The table below lists 15 crystals that contain aluminium with their mean nearest-neighbour distance, band gap and density, all calculated with SCAN in VASP.

| crystal | mean nearest-neighbour distance (Å) | band gap (eV) | density (g/cm³) |
|---|---|---|---|
| LuAl3O6 (R3) | 1.8932 | 5.87 | 6.2 |
| Al5InN6 (P3m1) | 1.9003 | 1.84 | 4.1 |
| La2AlBiO6 (P-6m2) | 2.1425 | 2.55 | 6.5 |
| AlGa2In3N6 (P31m) | 1.9654 | 0.90 | 6.2 |
| AlInO3 (I4/mcm) | 1.9320 | 1.32 | 6.4 |
| Sc2AlInN4 (Cmmm) | 2.1714 | 1.33 | 5.5 |
| GaAlN2 (P4/mmm) | 2.0625 | 1.62 | 5.9 |
| LaTiAlGeO6 (F-43m) | 2.0439 | 2.84 | 5.7 |
| AlGaInP3 (P3m1) | 2.3844 | 1.45 | 3.8 |
| AlWSe4 (Cmmm) | 2.4714 | 0.00 | 6.6 |
| AlGaIn10N12 (I-42m) | 2.1016 | 0.15 | 6.7 |
| TiAlCoCu (P4mm) | 2.4860 | 0.00 | 6.5 |
| AlB3N4 (P-43m) | 1.6364 | 4.14 | 3.4 |
| Al2O3 (R3m) | 1.8603 | 5.07 | 3.8 |
| K2ZrAlBO6 (R3m) | 1.8083 | 4.24 | 3.3 |

There is a tendency for the density to be lower where the band gap is larger. LuAl3O6 has a larger band gap than AlGaInP3 (5.87 eV vs. 1.45 eV), yet the density of LuAl3O6 is higher: 6.2 g/cm³ vs. 3.8 g/cm³. The trend also fails for La2AlBiO6 and Sc2AlInN4. For La2AlBiO6 the band gap is 2.55 eV, against 1.33 eV for Sc2AlInN4, so its band gap is larger. Its density, however, is higher: 6.5 g/cm³ compared with 5.5 g/cm³. K2ZrAlBO6 sits at the low end with a density of 3.3 g/cm³, and AlGaIn10N12 at the high end with 6.7 g/cm³.